# Crystals that contain barium compared by effective electron mass and band gap

The rows hold 8 crystals that contain barium. Their effective electron mass and band gap are calculated values, obtained with WC in FLEUR. The structures were relaxed beforehand with r2SCAN. Mean atomic mass comes from the formula alone, not from the calculations.

```
crystal,structure,electron mass (mₑ),mean atomic mass (u),band gap (eV)
BaScGeF,P4/nmm,2.341,68.48,0.58
Ba2AuP,Heusler,0.138,125.65,0.58
Ba2ZrPbO6,Fm-3m,0.373,66.91,2.25
Ba2TaAsO6,Fm-3m,0.644,62.65,2.30
Ba2TaBiO6,R-3,0.493,76.06,2.51
BaCaZr2O6,Cmmm,0.516,45.59,3.12
BaHf2PbO6,P4/mmm,0.651,79.75,3.43
BaCaF4,P4/mmm,0.622,42.23,6.28
```

The largest effective electron mass belongs to BaScGeF (2.341 mₑ), and the smallest effective electron mass to Ba2AuP (0.138 mₑ). Across these rows, effective electron mass and band gap vary without a clear pattern.

WC usually gives band gaps below the measured values.